### Lattice parameter a and formation energy for a set of crystals of space group Pm-3m that contain carbon

This table gives lattice parameter a and formation energy for 12 crystals of space group Pm-3m that contain carbon. None of these values are measured. They come from r2SCAN calculations carried out in VASP 6.6.1.

| crystal | a (Å) | formation energy (eV/atom) |
|---|---|---|
| Hf4C3N | 4.60 | -1.4491 |
| Hf3TaC4 | 4.58 | -1.0970 |
| Zr3HfC4 | 4.69 | -1.0968 |
| Nb4CN3 | 4.43 | -1.0444 |
| Ti3TaC4 | 4.37 | -1.0282 |
| Zr3TaC4 | 4.64 | -1.0012 |
| Hf4BC3 | 4.68 | -0.9850 |
| TiTa3C4 | 4.44 | -0.8548 |
| ZrTa3C4 | 4.52 | -0.8142 |
| NbV3C4 | 4.25 | -0.5540 |
| Ta3AlC | 4.27 | -0.1514 |
| SrC6 | 4.11 | 1.9336 |

Looking at the lattice parameter a column, the largest value is 4.69 Å for Zr3HfC4 and the smallest is 4.11 Å for SrC6. The formation energy and the lattice parameter a tend to move in opposite directions here: a higher formation energy usually comes with a smaller lattice parameter a. Hf4BC3 and Hf3TaC4 go against this trend. Hf4BC3 has the higher formation energy of the two (-0.9850 eV/atom against -1.0970 eV/atom), yet its lattice parameter a (4.68 Å) is larger than that of Hf3TaC4 (4.58 Å). Down the group, the lattice parameter a shows no steady trend: Ti3TaC4 4.37 Å, Zr3TaC4 4.64 Å, Hf3TaC4 4.58 Å. Averaged over the 4 crystals that contain hafnium, the lattice parameter a is 4.64 Å. For the remaining crystals the mean is 4.38 Å.